This table collects our PBEsol results for the electron affinity, minimum direct gap and ionisation energy of 10 films with (001) faces that contain oxygen. We run all calculations in GPAW 26.7.0. Before these calculations, r2SCAN relaxes all crystal structures.

| crystal | crystal structure | film | electron affinity (eV) | minimum direct gap (eV) | ionisation energy (eV) |
|---|---|---|---|---|---|
| MgZnO2(001) | – | 8 Å, Zn at the surface | 3.65 | 2.674 | 5.016 |
| Ag2CO3(001) | P2_1/m | 9.8 Å | 5.13 | 1.227 | 6.185 |
| TaNO(001) | C2/m | 19.2 Å | 4.57 | 1.773 | 6.191 |
| HfSnO4(001) | P2_1/m | 13.6 Å | 4.71 | 2.086 | 6.799 |
| SiGeO4(001) | P2/c | 7.0 Å | 4.20 | 2.800 | 7.003 |
| AgReO4(001) | I4_1/a | 11.3 Å | 5.23 | 2.018 | 7.077 |
| HfO2(001) | Pbca | 10.1 Å | 4.05 | 3.349 | 7.294 |
| GeO2(001) | P4_12_12 | 9.0 Å | 5.44 | 2.320 | 7.734 |
| SiO2(001) | P4_12_12 | 7.1 Å | 3.81 | 4.021 | 7.804 |
| NaReO4(001) | I4_1/a | 8.7 Å | 4.55 | 3.529 | 8.080 |

Of all entries, SiO2(001) shows the largest minimum direct gap (4.021 eV) and Ag2CO3(001) the smallest minimum direct gap (1.227 eV). Sorting the rows by minimum direct gap shows that the ionisation energy mostly grows along with it, so a larger minimum direct gap tends to mean a higher ionisation energy. The tendency does not hold for MgZnO2(001) and AgReO4(001). Although MgZnO2(001) has the larger minimum direct gap of the two, 2.674 eV against 2.018 eV, its ionisation energy of 5.016 eV is lower than the 7.077 eV of AgReO4(001).